Ionisation energy and minimum direct gap computed for films that contain yttrium

Below are calculated values of the ionisation energy and minimum direct gap for 6 films that contain yttrium, obtained with RPBE in SIESTA. Each structure was first relaxed with PBEsol, and these calculations started from the result.

| crystal | crystal structure | film | ionisation energy (eV) | minimum direct gap (eV) |
|---|---|---|---|---|
| YNbO4(001) | P2/c | 5.3 Å | 6.85 | 4.1 |
| YSc2InN4(100) | I4/mmm | 4.6 Å | 3.07 | 1.4 |
| LaLuY2O6(11-20) | P3m1 | 3.7 Å | 4.12 | 3.4 |
| Y2AlInN4(11-20) | P3m1 | 7.2 Å | 3.38 | 1.4 |
| YScN2(010) | C2/m | 8.3 Å | 2.30 | 0.3 |
| YSc2N3(110) | I4/mmm | 4.6 Å | 2.46 | 0.4 |

YNbO4(001) stands out with the largest minimum direct gap, 4.1 eV, whereas the smallest value, 0.3 eV, is found for YScN2(010). The minimum direct gap and the ionisation energy broadly rise together: a larger minimum direct gap usually comes with a higher ionisation energy. The mean minimum direct gap is 0.7 eV among the 3 crystals that contain scandium and 3.0 eV among those that do not.